The table below gives the minimum direct gaps of 16 crystals of four elements, which I calculated with PBE in VASP. I did not calculate the mean atomic mass. It follows from the chemical formula.

```
crystal             minimum direct gap (eV)  mean atomic mass (u)
Hg4GeSnSe8 (C2)                         0.3                   116
Al3In2As3N8 (Pm)                        0.8                    40
Y3Sc2AlN6 (P3m1)                        1.0                    39
Al2In2AsP3 (Amm2)                       1.2                    56
Na2NbBiO6 (R3)                          1.3                    44
SrLiSbS3 (P2_1/c)                       1.6                    52
LuScBi2O6 (P3m1)                        1.7                    73
YAl2InN4 (P-42m)                        1.8                    39
Al2GaInN4 (I-42m)                       1.8                    37
YAl2GaN4 (Cmmm)                         2.0                    34
Li3Ta2NbO9 (P-3m1)                      2.1                    41
TiTeH2O6 (R-3)                          2.3                    27
ZrTiGe2O6 (I4mm)                        2.8                    38
RbKMn2F6 (Fm-3m)                        2.8                    35
TiSi2SnO8 (P3)                          3.4                    29
Si2GeCO8 (P3)                           4.1                    22
```

On the whole, the mean atomic mass falls as the minimum direct gap rises, though not for every pair. LuScBi2O6 and Al3In2As3N8 go against this: LuScBi2O6 has the larger minimum direct gap of the two (1.7 eV against 0.8 eV), yet its mean atomic mass is higher (73 u against 40 u). Another case I noted: the minimum direct gap of SrLiSbS3 is larger than that of Y3Sc2AlN6 (1.6 eV and 1.0 eV), while its mean atomic mass, at 52 u, is higher than the 39 u I obtained for Y3Sc2AlN6. Si2GeCO8 has the largest minimum direct gap in the table, at 4.1 eV, and Hg4GeSnSe8 the smallest, at 0.3 eV.